Crystals of space group I-4m2 and their calculated volume per atom, band gap and density

The volume per atom, band gap and density given below for 8 crystals of space group I-4m2 come from calculations with revPBE in SIESTA 5.4.2.

```
crystal,volume per atom (Å³),band gap (eV),density (g/cm³)
Hf2SiPbO8,12.9,1.7,7.73
LaTaGe2O8,13.3,2.7,6.17
Zr2SiPbO8,13.1,1.7,5.76
LaTaSi2O8,12.2,3.0,5.70
LaTi2TaO8,13.6,2.5,5.54
ScGeSbTe4,32.4,0.0,5.50
Al5As2N3,15.0,0.0,3.61
Al5As2P3,22.4,1.6,2.79
```

The band gap and the volume per atom broadly move in opposite directions: a larger band gap usually comes with a smaller volume per atom. LaTaGe2O8 and Hf2SiPbO8 run against this tendency. Although the band gap of LaTaGe2O8 is larger, 2.7 eV as against 1.7 eV, its volume per atom (13.3 Å³) is larger than that of Hf2SiPbO8 (12.9 Å³). Taken as a group, the 5 crystals that contain oxygen average 2.3 eV in band gap, against 0.5 eV for all other entries.